## Calculated values of maximum atomic spin moment and mean nearest-neighbour distance for crystals that contain nickel

Calculations with r2SCAN in the unnamed plane-wave code were carried out for 15 crystals that contain nickel. The resulting maximum atomic spin moment and mean nearest-neighbour distance are summarized in the table.

```
crystal                    max. spin moment of an atom (μB)  mean nearest-neighbour distance (Å)
MnFeNiPt (Pmm2)                                         3.9                                 2.59
MnCo2Ni2CuPt2 (P4/mmm)                                  3.7                                 2.52
Fe5Co4Ni (P4/mmm)                                       3.1                                 2.46
FeCoNi2 (F-43m)                                         3.0                                 2.43
Fe2Ni2N (P4/mmm)                                        2.6                                 2.02
Co3Ni3Pd (R3m)                                          2.0                                 2.46
Co2Ni5Pt (I4/mmm)                                       2.0                                 2.52
NiMoO4 (Cmcm)                                           1.7                                 1.81
Sr2NiMoO6 (I4/m)                                        1.7                                 2.06
TiNi4PbO8 (F-43m)                                       1.6                                 1.96
CaNiF3 (cubic perovskite)                               1.2                                 2.20
La2NiSe4 (I4/mmm)                                       1.1                                 2.63
NiPd (R-3m)                                             1.0                                 2.62
Ni2Pt (I4/mmm)                                          0.9                                 2.50
SrNi2O3 (Cmmm)                                          0.4                                 1.98
```

Values of the mean nearest-neighbour distance range from 1.81 Å for NiMoO4 to 2.63 Å for La2NiSe4. No clear relation between maximum atomic spin moment and mean nearest-neighbour distance is apparent in this table.